The elastic constant C13, Young's modulus and density of crystals of three elements

The table below lists the elastic constant C13, Young's modulus and density of 10 crystals of three elements, all calculated with PET-OMat-S+D3(BJ) in UPET 0.3.1.

```
crystal           C13 (GPa)  Young's modulus (GPa)  density (g/cm³)
ZnCdSe2 (P3m1)           38                  49.99            5.445
Sn3Se4S2 (R3)            17                  46.48            5.491
Al2InP3 (P3m1)           44                 102.24            3.309
Ru4SiGe3 (R3)           114                 219.74            9.775
Si3PbC4 (P3m1)           63                 298.19            5.851
LaClO (P4/nmm)           56                  91.54            5.479
Zn2PBr (R3m)             10                  37.10            4.301
ZnAl2Se4 (I-4)           34                  69.87            4.382
TiPbCl6 (R3)              6                  15.19            3.513
Ga3InSb4 (P-4m2)         37                  64.39            5.556
```

As a general pattern, the elastic constant C13 tends to be higher where the Young's modulus is higher. Some crystals may not follow it. Looking closely, ZnAl2Se4 and ZnCdSe2 do not fit the pattern. The Young's modulus is 69.87 GPa for ZnAl2Se4 and 49.99 GPa for ZnCdSe2, while the elastic constant C13 is 34 GPa for ZnAl2Se4 and 38 GPa for ZnCdSe2, so the elastic constant C13 of ZnAl2Se4 is lower. The highest elastic constant C13 belongs to Ru4SiGe3, at 114 GPa. At the other end sits TiPbCl6, whose elastic constant C13 of 6 GPa is the lowest in the table.